**Computed mean nearest-neighbour distance, formation energy and density for crystals of space group I4/mmm**

We computed the mean nearest-neighbour distance, formation energy and density of 10 crystals of space group I4/mmm at the PBEsol level in VASP, and the table gathers the values.

```
crystal     mean nearest-neighbour distance (Å)  formation energy (eV/atom)  density (g/cm³)
Ca2HfSe4                                  2.621                       -1.45              5.0
Sr3V2Br2O5                                2.297                       -2.56              5.1
Sr3Ga2S6                                  2.498                       -1.39              3.8
EuRh2As2                                  2.591                       -0.86              9.4
ZnPb2N2                                   2.015                        0.50              9.4
LaCo2C2                                   2.124                       -0.27              7.9
Li2PtH4                                   1.805                       -0.45              5.5
In3Ag                                     3.164                        0.05              8.3
Zr2AlN3                                   2.116                       -1.61              6.4
Al3Au                                     2.838                       -0.14              7.1
```

Crystals with a higher formation energy tend to have a higher density as well, though not necessarily without exceptions. Compare Al3Au and EuRh2As2. Al3Au has the higher formation energy, -0.14 eV/atom against -0.86 eV/atom, yet the density of Al3Au, at 7.1 g/cm³, is lower than the 9.4 g/cm³ of EuRh2As2. The formation energy is highest for ZnPb2N2 (0.50 eV/atom) and lowest for Sr3V2Br2O5 (-2.56 eV/atom).